**Computed distance to the site's neighbours and change in volume per atom for point defects in crystals that contain caesium**

We ran LDA calculations in VASP for 7 point defects in crystals that contain caesium. The table shows the resulting distance to the site's neighbours and change in volume per atom.

```
crystal,crystal structure,defect,mean distance to neighbours (Å),change in volume (%)
CsZnBP2O8,P-1,"Ge-doped, cell of 26 atoms",1.74,2.220
CsPt2Se3,R-3m,"P-doped, cell of 24 atoms",2.29,-0.179
CsAlO2,Fd-3m,"Cl-doped, cell of 32 atoms",2.31,4.691
Cs2TlFeF6,Fm-3m,"Hg-doped, cell of 40 atoms",2.54,-1.363
Cs4BrCl3,Pmmm,"Te-doped, cell of 32 atoms",3.63,1.636
CsCl,Cmmm,"12.5% S, −3% biaxial strain in the (110) plane",3.64,0.450
CsRb3Au4,P4/mmm,25% Cd,3.78,7.726
```

In change in volume per atom, Hg-doped Cs2TlFeF6 sits at the bottom with -1.363 %. CsRb3Au4 with 25% Cd sits at the top with 7.726 %. We see no clear link between the distance to the site's neighbours and the change in volume per atom here. P-doped CsPt2Se3 and Cl-doped CsAlO2 match closely in distance to the site's neighbours, at 2.29 Å and 2.31 Å. In change in volume per atom they differ clearly, at -0.179 % and 4.691 %.